Crystals that contain fluorine: band gap and maximum atomic spin moment

This page collects calculated band gap and maximum atomic spin moment for 8 crystals that contain fluorine. The calculations were carried out in VASP 6.6.1 at the HSE06 level. Prior to these calculations, the structures were relaxed with PBEsol. No calculation is needed for the mean atomic mass, which is given by the formula.

| crystal | structure | mean atomic mass (u) | band gap (eV) | max. spin moment of an atom (μB) |
|---|---|---|---|---|
| Mg3FeF8 | Cmmm | 23.4 | 4.398 | 3.7 |
| AlNiF5 | Immm | 25.8 | 5.962 | 1.8 |
| TiMnF6 | R-3 | 27.1 | 3.478 | 4.6 |
| NaNiF3 | Cmcm | 27.7 | 6.059 | 1.8 |
| CoF3 | ReO3 type | 29.0 | 0.000 | 3.3 |
| KNiF3 | cubic perovskite | 31.0 | 5.246 | 1.8 |
| KNiF3 | I4/mcm | 31.0 | 5.183 | 1.8 |
| Cs2MnHF5 | I4mm | 46.3 | 4.833 | 3.0 |

For NaNiF3, a band gap of 6.059 eV is calculated, which is the largest in the table. The smallest band gap is that of CoF3, 0.000 eV. Crystals with a larger band gap tend to have a smaller maximum atomic spin moment. Mg3FeF8 and CoF3 go against this. Although the band gap of Mg3FeF8 (4.398 eV) is larger than that of CoF3 (0.000 eV), a larger maximum atomic spin moment is obtained for Mg3FeF8: 3.7 μB against 3.3 μB. The mean band gap is 5.612 eV for the 4 crystals that contain nickel and 3.177 eV for all others.